Computed longitudinal speed of sound, elastic constant C33 and elastic constant C44 for a set of crystals of space group P-4m2

We compute the longitudinal speed of sound, elastic constant C33 and elastic constant C44 of 14 crystals of space group P-4m2 with PET-OMat-S+D3(BJ), using UPET, and collect the results in the table below. These results say nothing about whether all the crystals can be made, and several of them are so far only hypothetical.

| crystal | longitudinal speed of sound (km/s) | C33 (GPa) | C44 (GPa) |
|---|---|---|---|
| ZrTiCo2Sb2 | 5.7 | 288.4 | 67.08 |
| ZrTiCo2Bi2 | 4.7 | 261.7 | 51.69 |
| Al4AsP3 | 7.2 | 123.2 | 58.12 |
| Ga3InP4 | 5.5 | 115.2 | 54.29 |
| Al3CuP2Se2 | 5.9 | 111.5 | 47.99 |
| AlInP2 | 5.8 | 105.3 | 48.91 |
| AlInAs2 | 4.7 | 87.1 | 40.80 |
| Mg2SeS | 5.2 | 65.3 | 23.12 |
| Cd2SeS | 3.8 | 64.8 | 21.90 |
| Hg2SeS | 3.1 | 62.9 | 22.94 |
| InAlSb2 | 3.8 | 62.6 | 29.43 |
| Cd4TeS3 | 3.7 | 62.4 | 16.84 |
| AlGaIn2Sb4 | 3.7 | 62.1 | 29.11 |
| AlInBi2 | 3.0 | 50.3 | 23.43 |

The elastic constant C44 and the elastic constant C33 follow a common trend: where the elastic constant C44 is higher, the elastic constant C33 is usually higher too. Compared with Cd2SeS, AlGaIn2Sb4 has a higher elastic constant C44 (29.11 GPa against 21.90 GPa), yet a lower elastic constant C33 (62.1 GPa against 64.8 GPa), contrary to the trend. The elastic constant C44 ranges from 16.84 GPa for Cd4TeS3 to 67.08 GPa for ZrTiCo2Sb2. For the 4 entries that contain sulfur, the average elastic constant C44 comes to 21.20 GPa, while the remaining entries average 45.09 GPa.